### A table of degree of spin polarisation near the Fermi level and volume per atom for crystals that contain germanium

We start with a table of 11 crystals that contain germanium. Its columns show the degree of spin polarisation near the Fermi level and volume per atom, each calculated with VASP at the PBE level. It is worth knowing that PBE usually overestimates volumes slightly, which leads to densities that are slightly too low.

```
crystal,structure,degree of spin polarisation (%),volume per atom (Å³)
LaMnCrGe2,I-4m2,37.2,18.85
VGe3,Pm-3n,18.8,16.56
TiCr2Ge6,C222,9.8,14.89
MnNiPdGe,F-43m,17.2,13.75
Mn3Ru3Ge2,Amm2,12.7,13.40
InCo4Ge,P-6m2,65.7,12.95
VFeNiGe,F-43m,44.0,12.17
Mn3Cr3Ge2,P-6m2,2.7,12.15
Fe2SiGe,P2_1,63.9,11.92
FeCo3Si3Ge,R3,61.1,11.33
Cr2GeC,P6_3/mmc,8.5,11.20
```

Of the crystals in the table, InCo4Ge has the highest degree of spin polarisation near the Fermi level, at 65.7 %, and Mn3Cr3Ge2 has the lowest, at 2.7 %. In this table, the degree of spin polarisation near the Fermi level and the volume per atom show no clear relation to each other. The 3 crystals that contain iron have a mean degree of spin polarisation near the Fermi level of 56.3 %, while the rest have a mean of 21.6 %.